The quasiparticle mass enhancement and maximum instantaneous d-shell moment shown here for 15 crystals of space group I4/mmm come from PBEsol+DMFT calculations run in w2dynamics. Relaxation of the structures had been done with r2SCAN in advance. The calculations assume a paramagnet at 600 K.

| crystal | mass enhancement | max. instantaneous moment of a d shell (μB) |
|---|---|---|
| Sr2RuO4 | 1.941 | 1.735 |
| Ta2V | 1.212 | 1.889 |
| TiTaGe | 1.111 | 1.626 |
| CaCo2Ge2 | 1.289 | 1.392 |
| TaNbGe | 1.090 | 1.742 |
| ZrTi2N3 | 1.181 | 1.441 |
| V7Ir | 1.268 | 1.901 |
| Nb4Sn3 | 1.114 | 1.749 |
| ZrRu2Si2 | 1.069 | 1.417 |
| TiSi2 | 1.120 | 1.636 |
| Ti2Cu3 | 1.374 | 1.703 |
| PdPt3 | 1.027 | 0.788 |
| NbNi3 | 1.261 | 1.744 |
| BaNi2As2 | 1.254 | 1.006 |
| Al2Ni5Pt | 1.671 | 1.007 |

The largest quasiparticle mass enhancement in the table belongs to Sr2RuO4 (1.941), the smallest to PdPt3 (1.027). Across the table, knowing the quasiparticle mass enhancement of a crystal says little about its maximum instantaneous d-shell moment. The quasiparticle mass enhancement of V7Ir is 1.268, close to the 1.254 of BaNi2As2, yet the maximum instantaneous d-shell moment is 1.901 μB against 1.006 μB.